**Calculated elastic constant C44 and density of crystals of space group Pm-3**

The following table reports calculated elastic constant C44 and density for 13 crystals of space group Pm-3. The calculations were made with PET-MAD-S 1.6, and UPET was used throughout.

| crystal | C44 (GPa) | density (g/cm³) |
|---|---|---|
| IrW7 | 102 | 19.4 |
| Ta7Ir | 67 | 17.3 |
| IrMo7 | 73 | 11.5 |
| Nb6BiSb | 72 | 9.8 |
| AlMo6Sn | 101 | 9.4 |
| AlMo6Ge | 108 | 9.3 |
| AlGaMo6 | 99 | 9.2 |
| Nb6AlPb | 57 | 8.9 |
| Ti6AuIr | 42 | 8.7 |
| Nb7Mo | 41 | 8.6 |
| Nb6AlIn | 42 | 8.0 |
| Nb6AlAs | 57 | 7.9 |
| Al7Mo | 44 | 3.8 |

The values of elastic constant C44 lie between 41 GPa, found for Nb7Mo, and 108 GPa, found for AlMo6Ge. In general, a higher elastic constant C44 is accompanied by a higher density, though the relation is not strict. The tendency does not hold for AlMo6Ge and Ta7Ir. With an elastic constant C44 of 108 GPa, AlMo6Ge lies above Ta7Ir at 67 GPa, yet the density of AlMo6Ge is lower, with 9.3 g/cm³ against 17.3 g/cm³. The mean elastic constant C44 is 54 GPa for the 5 crystals that contain niobium, as against 80 GPa for the rest of the table.